Formation energy and mean nearest-neighbour distance of crystals of space group Cm that contain oxygen: calculated values

The table lists the calculated formation energy and mean nearest-neighbour distance of 14 crystals of space group Cm that contain oxygen, obtained at the MACE-MPA-0 level with MACE. The mean atomic mass in the table was not a result of the calculations. It followed directly from the chemical formula.

```
crystal       formation energy (eV/atom)  mean nearest-neighbour distance (Å)  mean atomic mass (u)
ZrSnPb2O6                        -2.0651                                2.122                  72.0
HfCdO3                           -2.5923                                2.116                  67.8
CdSn5O6                          -1.3547                                2.219                  66.8
In3Cu5O4                         -0.5465                                1.950                  60.5
ZnCd5O6                          -1.1787                                2.202                  60.3
Zn2CdO3                          -1.4051                                2.033                  48.5
NbIn2SbO8                        -1.9392                                1.984                  47.7
Sc2TaNbO8                        -3.1533                                1.967                  41.0
YScO3                            -3.5784                                2.120                  36.4
Zn6Al3GaO12                      -2.0894                                1.953                  33.4
Si2Ge2SN4O                       -0.8895                                1.787                  30.6
Mg2Zn2SiGeO8                     -2.2418                                1.827                  29.1
CsCuH4SO5                        -1.2636                                1.453                  26.0
Mg6Al3GaO12                      -2.7210                                1.949                  22.2
```

The formation energies did not follow the mean atomic masses in any evident way. HfCdO3 and CdSn5O6 matched closely in mean atomic mass, with 67.8 u and 66.8 u, while their formation energies of -2.5923 eV/atom and -1.3547 eV/atom were clearly apart. Not all of these crystals were necessarily makeable, and calculations like these could not tell. Some existed only on paper.